### Crystals that contain zinc compared by band gap and mean nearest-neighbour distance

For 10 crystals that contain zinc, the following table gives the band gap and mean nearest-neighbour distance as calculated with PW91 in SIESTA. The mean atomic mass is fixed by the formula, so it is not a calculated result like the rest.

```
crystal,structure,band gap (eV),mean atomic mass (u),mean nearest-neighbour distance (Å)
ZnRe,CsCl type,0.000,125.80,2.6322
Zn3Bi2,Pn-3m,0.000,122.82,2.8338
SrZn2Sb2,P-3m1,0.000,92.38,2.8735
Sr3Zn6Sb5As,P31m,0.000,89.26,2.7915
Zn3As2,Pn-3m,0.000,69.20,2.5824
NaZn2,P6/mmm,0.000,51.25,2.7833
Mg2Zn2HgO5,R3m,0.165,46.00,2.0173
MgZn3O4,Amm2,1.421,35.56,1.9693
MgZnO2,P-4m2,1.972,30.42,1.9977
Mg3ZnO4,Amm2,2.450,25.29,1.9760
```

The band gap and the mean nearest-neighbour distance mostly pull in opposite directions here: a larger band gap usually comes with a smaller mean nearest-neighbour distance. Not all crystals follow this pattern. The band gap is larger for MgZnO2 (1.972 eV) than for MgZn3O4 (1.421 eV), whereas the mean nearest-neighbour distance of MgZnO2 (1.9977 Å) is larger than that of MgZn3O4 (1.9693 Å). Looking down the mean nearest-neighbour distance column, the largest value belongs to SrZn2Sb2 (2.8735 Å) and the smallest to MgZn3O4 (1.9693 Å).